Overview of the formation energy and volume per atom of crystals of three elements

Using VASP 6.6.1 with PBEsol, I obtained the formation energy and volume per atom of 10 crystals of three elements, listed in the table below. The column with the mean atomic mass is determined by the formula of each crystal rather than by the calculations.

\begin{tabular}{lrrr}
\hline
crystal & formation energy (eV/atom) & mean atomic mass (u) & volume per atom (Å³) \\
\hline
V4AlN3 (P6\_3/mmc) & -1.0571 & 34.10 & 10.103 \\
ZrNb5N6 (C2/m) & -1.3390 & 53.32 & 10.709 \\
Hf3WC4 (Pm-3m) & -0.7435 & 95.92 & 11.580 \\
Co2SiGe (Pmn2\_1) & -0.4423 & 54.65 & 11.961 \\
Ti7PdSi8 (Pm) & -0.7451 & 41.64 & 14.504 \\
Hf2CoCu (P4/mmm) & -0.2597 & 119.86 & 15.580 \\
Zn2NCl (P-4m2) & -0.1544 & 45.05 & 16.972 \\
Zn3Ag3Sn2 (Pm) & 0.0153 & 94.65 & 18.363 \\
Si10SnC (C222) & 0.1240 & 34.30 & 18.843 \\
Al4InSb5 (R3m) & -0.0940 & 83.15 & 30.341 \\
\hline
\end{tabular}

The formation energy and the volume per atom mostly rise together in this table: a higher formation energy usually goes with a larger volume per atom. For V4AlN3 and ZrNb5N6, the trend is reversed: V4AlN3 has the higher formation energy of the two (-1.0571 eV/atom and -1.3390 eV/atom), but the volume per atom of V4AlN3 (10.103 Å³) is smaller than that of ZrNb5N6 (10.709 Å³). I obtain the largest volume per atom for Al4InSb5, with 30.341 Å³, and the smallest for V4AlN3, with 10.103 Å³.